The table below lists effective electron mass and band gap for 13 crystals that contain oxygen. All values are calculated, using PBE in CP2K 2026.2.

```
crystal	structure	electron mass (mₑ)	band gap (eV)
WSnO5	Pc	0.498	0.7
NaCoO2	R-3m	1.110	0.9
K2CaZrO4	F-43m	0.517	1.5
TaSbO5	Cc	0.590	1.7
Na8SO3	Pm-3m	0.302	1.7
MgGaInO4	R3m	0.226	1.8
SrPb2TeO6	Fm-3m	0.335	2.2
LaAl2BiO6	P4/mmm	0.389	2.7
SrCaO2	P-6m2	0.745	3.1
SrCaHf2O6	Pmm2	0.646	3.8
Li3AsO4	Pmn2_1	0.625	4.2
KNaP2O6	R3	0.494	4.4
ScAsO4	I-4	2.145	4.5
```

Effective electron mass and band gap don't seem related here. Neither one tells you much about the other. A similar effective electron mass doesn't mean a similar band gap. WSnO5 has 0.498 mₑ and KNaP2O6 has 0.494 mₑ, yet their band gaps are 0.7 eV and 4.4 eV. Calculations like these cannot show that every crystal here can be made. Some of them are only known on paper.